# Change in volume per atom, distance to the site's neighbours and gap between filled and empty levels of indium-doped crystals

The table below lists the change in volume per atom, distance to the site's neighbours and gap between filled and empty levels of 6 indium-doped crystals, as calculated with rVV10 in the unnamed code.

| crystal | crystal structure | defect | change in volume (%) | mean distance to neighbours (Å) | gap between filled and empty levels (eV) |
|---|---|---|---|---|---|
| GeBi2Te4 | R-3m | In-doped, cell of 28 atoms | −1.1 | 3.123 | 0.37 |
| Ga2SnI6 | R3 | In-doped, cell of 36 atoms | −0.3 | 3.258 | 0.08 |
| SnSb2Te2Se2 | R3m | In-doped, cell of 28 atoms | −0.9 | 2.816 | 0.00 |
| Sn3F8 | P2_1/c | In-doped, cell of 44 atoms | −1.3 | 2.126 | 0.00 |
| As2Te3 | R-3m | In-doped, cell of 35 atoms | 0.0 | 2.892 | 0.00 |
| GeSb2Te4 | R3m | In-doped, cell of 28 atoms | −0.7 | 3.125 | 0.12 |

As the gap between filled and empty levels increases, the distance to the site's neighbours mostly increases too. In-doped GeBi2Te4 and In-doped Ga2SnI6 form an exception: with gap between filled and empty levels values of 0.37 eV and 0.08 eV, the distance to the site's neighbours of In-doped GeBi2Te4 (3.123 Å) is smaller than that of In-doped Ga2SnI6 (3.258 Å). A mean gap between filled and empty levels of 0.03 eV is found for the 3 crystals that contain tin, compared with 0.16 eV for the rest.